Take 16 crystals of space group P321. Their mean nearest-neighbour distance and minimum direct gap, as listed below, were obtained from PBEsol calculations in VASP. The mean atomic mass is not a calculated result. It follows directly from the formula.

```
crystal         mean nearest-neighbour distance (Å)  minimum direct gap (eV)  mean atomic mass (u)
CaH12Br2O6                                    1.183                    4.152                    15
CaH12I2O6                                     1.203                    3.306                    19
CaCO3                                         1.506                    5.195                    20
Si3GeO8                                       1.626                    4.763                    24
SiGeO4                                        1.665                    3.877                    27
Na2SeO3                                       1.947                    4.280                    29
SnCO4                                         1.614                    0.909                    32
Mg4Ta2O9                                      1.929                    1.133                    40
Ba3VGa3Si2O14                                 1.852                    1.931                    41
GeSnO4                                        1.820                    2.268                    43
InF3                                          2.073                    3.890                    43
Ba3TaGa3Si2O14                                1.862                    3.900                    47
K3Sb2Cl9                                      2.713                    2.574                    49
Rb3Sb2Cl9                                     2.757                    2.356                    58
Cs3Sb2Cl9                                     2.822                    2.221                    69
Cs3Bi2Cl9                                     2.871                    2.999                    81
```

Put the mean atomic mass next to the mean nearest-neighbour distance. Where the mean atomic mass is higher, the mean nearest-neighbour distance is mostly larger as well. Compare GeSnO4 with Na2SeO3. The mean atomic mass is 43 u for GeSnO4 and 29 u for Na2SeO3. The mean nearest-neighbour distance is 1.820 Å for GeSnO4 and 1.947 Å for Na2SeO3. So here the trend breaks, since the mean nearest-neighbour distance of GeSnO4 is smaller. In the table, Cs3Bi2Cl9 has the largest mean nearest-neighbour distance. That value is 2.871 Å. At the other end sits CaH12Br2O6, with 1.183 Å.